Calculation of mean nearest-neighbour distance and band gap for crystals that contain selenium

The table lists the mean nearest-neighbour distance and band gap of 7 crystals that contain selenium, as calculated with PBEsol in Quantum ESPRESSO 7.5. The values of mean atomic mass were obtained from the formula, not from the calculations.

```
crystal	structure	mean atomic mass (u)	mean nearest-neighbour distance (Å)	band gap (eV)
CdSeO3	Pnma	47.9	1.838	3.2
Li8Se3O	Pm-3m	25.7	2.302	2.3
Mg8Hg4TeSe4S7	P3m1	69.4	2.509	0.6
ScAl2InSe6	R3	68.8	2.573	1.3
Mg3TeSe2	P3m1	59.7	2.603	1.5
SnPb2Se3	I4/mmm	128.3	2.994	0.0
Pb4Te3Se	Pm-3m	161.3	3.179	0.0
```

For the 3 entries that contain tellurium, the mean band gap comes to 0.7 eV. The other entries give a mean of 1.7 eV. A tendency is seen for the mean atomic mass to fall as the band gap rises: a larger band gap mostly goes with a lower mean atomic mass. Against the trend, a larger band gap is found for CdSeO3 than for Li8Se3O (3.2 eV and 2.3 eV), whereas the mean atomic mass of CdSeO3 is higher: 47.9 u, compared with 25.7 u.

Band gaps calculated with PBEsol are usually smaller than measured ones.